Calculated volume per atom and lattice parameter b for crystals of space group P2_12_12_1 that contain oxygen

For 12 crystals of space group P2_12_12_1 that contain oxygen, the volume per atom and lattice parameter b were computed at the PBE+U level with VASP. The table gives the results. No calculation was needed for the mean atomic mass, which follows from the formula.

| crystal | volume per atom (Å³) | b (Å) | mean atomic mass (u) |
|---|---|---|---|
| CsNiBO3 | 15.3 | 7.168 | 41.7 |
| CaLaCoO4 | 14.9 | 6.902 | 43.1 |
| KHoCrO4 | 13.3 | 6.791 | 45.7 |
| CaTlNiO4 | 14.5 | 6.653 | 52.4 |
| K2MnNiO3 | 16.2 | 6.559 | 34.3 |
| Na2MnFeO3 | 14.0 | 6.452 | 29.3 |
| Mn2GeO4 | 12.7 | 6.368 | 35.2 |
| Na2MnNiO3 | 13.6 | 6.324 | 29.7 |
| MnFeSiO4 | 11.7 | 6.252 | 29.0 |
| VFeGeO4 | 12.1 | 6.237 | 34.8 |
| Li2MnCoO3 | 10.9 | 6.022 | 25.1 |
| Li2MnNiO3 | 10.8 | 6.000 | 25.1 |

At the top of the lattice parameter b range stands CsNiBO3 with 7.168 Å. At the bottom stands Li2MnNiO3 with 6.000 Å. The lattice parameter b and the volume per atom tend to move together. Where the lattice parameter b is larger, the volume per atom is mostly larger too. CaLaCoO4 and K2MnNiO3 go against this tendency. CaLaCoO4 has the larger lattice parameter b (6.902 Å against 6.559 Å), yet its volume per atom, 14.9 Å³, is smaller than that of K2MnNiO3, 16.2 Å³. The lattice parameter b increases throughout the series Li2MnNiO3 6.000 Å, Na2MnNiO3 6.324 Å, K2MnNiO3 6.559 Å, in which only one element changes down a group. The mean lattice parameter b is 6.282 Å for the 7 crystals that contain manganese and 6.750 Å for the remaining ones.